Listed below are the work function and density of states near the Fermi level of 11 films with (110) faces that contain tin, as calculated using PBE and the CP2K 2026.2 code.

| crystal | crystal structure | film | work function (eV) | DOS within 0.2 eV of the Fermi level (states/eV per atom) |
|---|---|---|---|---|
| Ni2Cu2Ag2SnSb(110) | – | 9 Å, Sb at the surface | 4.3 | 0.432 |
| In2AgSn(110) | P4/mmm | 7.0 Å | 4.1 | 0.458 |
| Al3Ni5Sn2(110) | – | 10 Å, Sn at the surface | 4.3 | 0.459 |
| InAuSn(110) | I4mm | 4.7 Å | 4.3 | 0.498 |
| NiCuAgSn(110) | F-43m | 4.4 Å | 4.2 | 0.620 |
| W2Si2GeSn(110) | – | 9 Å, Sn at the surface | 4.4 | 0.664 |
| LiNi2Sn(110) | Heusler | 10.6 Å | 4.2 | 0.671 |
| Cd2Ni3Sn2(110) | C2/m | 8.0 Å | 4.0 | 0.672 |
| Sn(110) | I4_1/amd | 8.4 Å | 4.4 | 0.696 |
| Ni3Sn4(110) | C2/m | 7.8 Å | 4.3 | 0.698 |
| Ti6HgSn3Pb2(110) | – | 7 Å, Pb at the surface | 4.1 | 0.977 |

The density of states near the Fermi level is highest for Ti6HgSn3Pb2(110) (0.977 states/eV per atom) and lowest for Ni2Cu2Ag2SnSb(110) (0.432 states/eV per atom). We find no systematic dependence of the work function on the density of states near the Fermi level among these crystals. Those 3 crystals that contain silver show a mean density of states near the Fermi level of 0.503 states/eV per atom, whereas the others show 0.667 states/eV per atom.